Calculated density, Debye temperature and Young's modulus of 6 crystals of space group Pa-3. Method PBE, program CP2K.

| crystal | density (g/cm³) | elastic Debye temperature (K) | Young's modulus (GPa) |
|---|---|---|---|
| SnO2 | 7.073 | 531 | 238.0 |
| PtP2 | 8.954 | 483 | 296.6 |
| PtAs2 | 10.239 | 354 | 206.0 |
| PdAs2 | 7.500 | 326 | 132.6 |
| MgTe2 | 5.006 | 222 | 55.7 |
| SrTe2 | 4.592 | 137 | 24.9 |

Where Young's modulus is higher, density is mostly higher as well. An exception is SnO2: its Young's modulus is higher than that of PtAs2 (238.0 GPa against 206.0 GPa), yet its density is lower (7.073 g/cm³ against 10.239 g/cm³). Density is highest for PtAs2 (10.239 g/cm³) and lowest for SrTe2 (4.592 g/cm³).